**Calculated elastic constant C11, mean nearest-neighbour distance and Young's modulus of crystals of space group I-42d**

Calculations with MACE at the MACE-MPA-0 level furnish the elastic constant C11, mean nearest-neighbour distance and Young's modulus of the 7 crystals of space group I-42d collected in the following table.

| crystal | C11 (GPa) | mean nearest-neighbour distance (Å) | Young's modulus (GPa) |
|---|---|---|---|
| Si2PbN4 | 206.7 | 1.82 | 147 |
| TiZnN2 | 177.2 | 1.97 | 148 |
| Zn2GeO4 | 141.9 | 1.84 | 104 |
| Ga2GeS | 87.0 | 2.44 | 61 |
| ZnSnSb2 | 54.4 | 2.71 | 43 |
| MgCdSe2 | 53.6 | 2.62 | 41 |
| ScAgS2 | 52.3 | 2.49 | 22 |

The Young's modulus and the elastic constant C11 broadly rise together: where the one is higher, the other is usually higher as well. Compare TiZnN2 with Si2PbN4. With 148 GPa against 147 GPa, TiZnN2 has a higher Young's modulus, yet its elastic constant C11 of 177.2 GPa is lower than the 206.7 GPa of Si2PbN4.